The table below lists the maximum atomic spin moment and substitution energy of 7 point defects in crystals that contain palladium, calculated with PBEsol in Quantum ESPRESSO.

| crystal | crystal structure | defect | max. spin moment of an atom (μB) | substitution energy (eV) |
|---|---|---|---|---|
| Cs2PdBr4 | P4/mmm | Te-doped, cell of 28 atoms | 0.296 | 2.30 |
| LiPd2Ge | Heusler | Co-doped, cell of 32 atoms | 1.085 | 1.00 |
| CuPd | CsCl type | Ni-doped, cell of 32 atoms | 0.909 | 0.46 |
| Pd2Pt | P-3m1 | Co-doped, cell of 27 atoms | 2.235 | 0.16 |
| Pd | fcc | Co-doped, cell of 27 atoms | 2.315 | 0.12 |
| Pd2Pt3 | C2/m | Ni-doped, cell of 30 atoms | 0.000 | 0.06 |
| NiPd | R-3m | Zn-doped, cell of 32 atoms | 0.845 | -1.07 |

Values of the substitution energy extend from 2.30 eV in the case of Te-doped Cs2PdBr4 to -1.07 eV in the case of Zn-doped NiPd. No clear relation between the substitution energy and the maximum atomic spin moment is apparent in this table.

For the neutral defects listed, energies refer to exchange of atoms with the pure elements.